# Worked example: elastic constant C11 and elastic constant C33 of crystals of space group R-3

Below you will find 11 crystals of space group R-3, together with their elastic constant C11 and elastic constant C33. These numbers were calculated using MACE 0.3.16 and MACE-MPA-0+D3(BJ).

\begin{tabular}{lrr}
\hline
crystal & C11 (GPa) & C33 (GPa) \\
\hline
ScSiSe3 & 105 & 38.6 \\
LaTaSn2O6 & 121 & 113.4 \\
NaNbO3 & 180 & 97.3 \\
La2TiPbO6 & 233 & 121.3 \\
AlGaBi2O6 & 258 & 252.7 \\
ScInO3 & 281 & 234.5 \\
YAlO3 & 297 & 300.7 \\
Ce2AlGaO6 & 304 & 320.8 \\
ScGaO3 & 315 & 285.8 \\
ScGa3O6 & 331 & 236.3 \\
ScAlO3 & 360 & 324.2 \\
\hline
\end{tabular}

As a rule, crystals with a higher elastic constant C33 also have a higher elastic constant C11, though there are exceptions. Compare YAlO3 with ScGa3O6. Although YAlO3 has the higher elastic constant C33 of the two (300.7 GPa and 236.3 GPa), its elastic constant C11 of 297 GPa is lower than the 331 GPa of ScGa3O6. Averaged over the 4 crystals that contain aluminium, the elastic constant C33 is 299.6 GPa, compared with 161.0 GPa for the remaining crystals. Look at ScAlO3 324.2 GPa, ScGaO3 285.8 GPa, ScInO3 234.5 GPa. Here one element is replaced by the next one down its group each time, and the elastic constant C33 goes down with every step. The elastic constant C33 ranges from 38.6 GPa for ScSiSe3 up to 324.2 GPa for ScAlO3.